## Computed bulk modulus and Poisson's ratio of crystals of space group Pm-3m

This memo reports bulk modulus and Poisson's ratio for 12 crystals of space group Pm-3m. All values come from PET-MAD-S 1.6+D3(BJ) calculations in UPET 0.3.1.

```
crystal   bulk modulus (GPa)  Poisson's ratio
Na3LiH4                   25             0.11
Ba3CaH8                   30             0.16
Ca4Se3S                   53             0.22
Ca4SeS3                   58             0.22
Na8SeS3                   29             0.23
BaSr3F8                   71             0.29
Ba3SrF8                   65             0.30
Rb8SeS3                   18             0.32
Rb8Se3S                   16             0.32
Ba3CaCl8                  37             0.35
Ba3CaBr8                  30             0.36
Ag4I3Cl                   41             0.37
```

We see no clear trend linking the bulk modulus to the Poisson's ratio in these data.